## Point defects in crystals that contain selenium compared by distance to the site's neighbours, maximum gap near the Fermi level and change in volume per atom

I calculated the distance to the site's neighbours, maximum gap near the Fermi level and change in volume per atom for 6 point defects in crystals that contain selenium with vdW-DF-cx, using SIESTA, and put the results in the table below.

| crystal | crystal structure | defect | mean distance to neighbours (Å) | max. gap near the Fermi level (eV) | change in volume (%) |
|---|---|---|---|---|---|
| In2SeS | R3m | I-doped, cell of 28 atoms | 3.0094 | 0.3 | 3.73 |
| Cd2TeSe | R3m | P-doped, cell of 28 atoms | 2.4722 | 0.4 | -1.30 |
| Al4Se3S | R3m | Ga-doped, cell of 32 atoms | 2.5051 | 1.1 | -0.06 |
| W2TeSe3 | P3m1 | 16.7% Sb | 2.8122 | 0.8 | -0.38 |
| Zn4CdSe2S3 | R3m | P-doped, cell of 30 atoms | 2.3056 | 1.3 | -1.08 |
| ZrSe2 | CdI2 type | 25% Lu, +0.75% biaxial strain in the (0001) plane | 2.7518 | 0.3 | -0.76 |

Crystals with a larger distance to the site's neighbours mostly have a larger change in volume per atom as well, though not in every case. It doesn't hold for P-doped Cd2TeSe and P-doped Zn4CdSe2S3. With 2.4722 Å against 2.3056 Å, P-doped Cd2TeSe has the larger distance to the site's neighbours of the two, yet its change in volume per atom (-1.30 %) is smaller than that of P-doped Zn4CdSe2S3 (-1.08 %). The distance to the site's neighbours ranges from 2.3056 Å for P-doped Zn4CdSe2S3 up to 3.0094 Å for I-doped In2SeS.